Table of volume per atom and formation energy for crystals that contain aluminium

This entry collects volume per atom and formation energy for 8 crystals that contain aluminium. The values come from PET-OMat-S calculations carried out in UPET. The mean atomic mass is not a calculated result but follows directly from the formula.

| crystal | structure | volume per atom (Å³) | formation energy (eV/atom) | mean atomic mass (u) |
|---|---|---|---|---|
| Al2Mo | antifluorite | 18.69 | 0.45 | 49.97 |
| MnAl2 | fluorite | 17.23 | 0.06 | 36.30 |
| AlAgTe2 | Pm | 28.47 | −0.04 | 97.51 |
| AlNi2W | Heusler | 12.87 | −0.15 | 82.05 |
| YAl8Fe4 | I4/mmm | 14.61 | −0.43 | 40.63 |
| MnAlNiRh | Pmmm | 13.05 | −0.52 | 60.88 |
| Ti2AlRu3 | P-3m1 | 14.24 | −0.77 | 70.99 |
| AlSiCN | P3m1 | 10.59 | −0.82 | 20.27 |

- The volume per atom is largest for AlAgTe2, at 28.47 Å³, and smallest for AlSiCN, at 10.59 Å³.
- On the whole, the volume per atom tends to be larger where the formation energy is higher.
- The tendency does not hold for AlNi2W and Ti2AlRu3. Although AlNi2W has a higher formation energy (−0.15 eV/atom, against −0.77 eV/atom for Ti2AlRu3), its volume per atom of 12.87 Å³ is smaller than the 14.24 Å³ of Ti2AlRu3.